Calculated minimum direct gaps of crystals that contain scandium

The minimum direct gaps were calculated for 6 crystals that contain scandium. The method is G0W0@PBE. The program is VASP. Relaxation of the structures was done earlier, with HSE06. Mean atomic mass is fixed by the formula. It is not an output of the calculations.

```
crystal     structure  mean atomic mass (u)  minimum direct gap (eV)
ScAuO2           R-3m                    68                     3.06
Sc2In2P3F3         C2                    47                     1.38
NaScO2           R-3m                    25                     3.28
LiScO2           R-3m                    21                     5.35
CuScO2           R-3m                    35                     3.49
ScAgO2           R-3m                    46                     4.07
```

Crystals with a larger minimum direct gap mostly have a lower mean atomic mass. ScAgO2 is an exception. Its minimum direct gap is larger than that of NaScO2 (4.07 eV against 3.28 eV). But its mean atomic mass is higher: 46 u against 25 u. The minimum direct gap ranges from 1.38 eV for Sc2In2P3F3 to 5.35 eV for LiScO2.